**Calculated density and formation energy for crystals that contain arsenic**

This file holds density and formation energy for 15 crystals that contain arsenic. The values come from r2SCAN calculations run in VASP. The column for mean atomic mass is taken from the formula. No calculation was needed for it.

```
crystal               density (g/cm³)  mean atomic mass (u)  formation energy (eV/atom)
NaSr2AsCl2 (P-6m2)              3.204                    57                     -1.8515
Ga3In2SbAs3N3 (P31m)            5.924                    69                     -0.0517
Ca3Ag3AsP2 (P-62m)              5.242                    65                     -0.8813
Al3Ga3As2N4 (Pmm2)              4.854                    41                     -0.6500
Al2B3As2P3 (Imm2)               3.468                    33                     -0.2332
GaIn2As2P5 (R3m)                4.322                    60                     -0.0532
CdAsP (I2_12_12_1)              5.061                    73                     -0.1412
SnAs (rock salt)                6.790                    97                     -0.0659
Zn3As2 (P4_2/nmc)               5.665                    69                     -0.2171
Al4CdAs4S (R3m)                 3.941                    55                     -0.6787
AlGaIn2As2P2 (Cmm2)             4.624                    67                     -0.4577
Ga2InSb2As (Cm)                 5.527                    95                     -0.2685
BaPd2As2 (I4/mmm)               7.765                   100                     -0.8380
Ca3Ag3AsP2 (P-62c)              5.240                    65                     -0.8754
Al5GaSb5As (Pmm2)               4.352                    74                     -0.2970
```

The density is highest for BaPd2As2 and lowest for NaSr2AsCl2. The values are 7.765 g/cm³ and 3.204 g/cm³. The table shows a trend. Where the mean atomic mass is higher, the density is mostly higher. Compare Al5GaSb5As and Ca3Ag3AsP2 (P-62m). Al5GaSb5As has the higher mean atomic mass, 74 u against 65 u. But its density is lower, 4.352 g/cm³ against 5.242 g/cm³. Al5GaSb5As has heavier atoms than Ca3Ag3AsP2 (P-62m), but a lower density. The atoms in Al5GaSb5As are spread over more space: 28.246 Å³ per atom, compared with 20.441 Å³. That accounts for the difference.